Table of band gap and formation energy for crystals of space group I4/mmm that contain fluorine

Below are the band gap and formation energy of 10 crystals of space group I4/mmm that contain fluorine. All values were calculated with PBE in Quantum ESPRESSO 7.5. Band gaps calculated with PBE are usually smaller than measured ones.

| crystal | band gap (eV) | formation energy (eV/atom) |
|---|---|---|
| Cu3Br4F2 | 0.0 | -0.71 |
| Cd3Cl4F2 | 2.5 | -1.39 |
| Li2AuF3 | 0.0 | -1.86 |
| Li2CuF3 | 0.0 | -2.15 |
| Cd2SnF6 | 1.6 | -2.18 |
| Cs2CdF4 | 4.0 | -2.52 |
| Ca3Br4F2 | 4.1 | -2.60 |
| MgPb2F6 | 4.7 | -2.73 |
| SrPb2F6 | 4.4 | -2.75 |
| K2MgF4 | 6.4 | -3.16 |

Crystals with a larger band gap mostly had a lower formation energy. This did not hold for Cd3Cl4F2 and Li2CuF3. Cd3Cl4F2 had a larger band gap (2.5 eV, against 0.0 eV for Li2CuF3), and yet its formation energy was higher: -1.39 eV/atom against -2.15 eV/atom.